Calculated values of minimum direct gaps are reported here for 7 crystals that contain zinc. They were obtained with SIESTA 5.4.2 at the WC level. Prior to these calculations, the geometries were optimised with r2SCAN. The mean atomic mass is fixed by the chemical formula and is therefore not a result of the calculations.

| crystal | structure | mean atomic mass (u) | minimum direct gap (eV) |
|---|---|---|---|
| Zn4SiSnO8 | F-43m | 38.3 | 1.535 |
| ZnSnAsP | Cc | 72.5 | 0.367 |
| MgZn2CdS4 | Amm2 | 49.5 | 1.932 |
| MgZnO2 | Pmc2_1 | 30.4 | 2.119 |
| LaZnPO | R-3m | 62.8 | 1.176 |
| ZnCdSiGeO6 | R3 | 37.4 | 2.639 |
| MgZnO2 | I4_1/amd | 30.4 | 3.119 |

In most cases, a crystal whose minimum direct gap is larger has a mean atomic mass that is lower. MgZn2CdS4 and Zn4SiSnO8 provide a counterexample. The minimum direct gap of MgZn2CdS4 is larger (1.932 eV against 1.535 eV), but the mean atomic mass of MgZn2CdS4 is higher (49.5 u against 38.3 u). The values of minimum direct gap span the interval between 0.367 eV, for ZnSnAsP, and 3.119 eV, for MgZnO2 (I4_1/amd).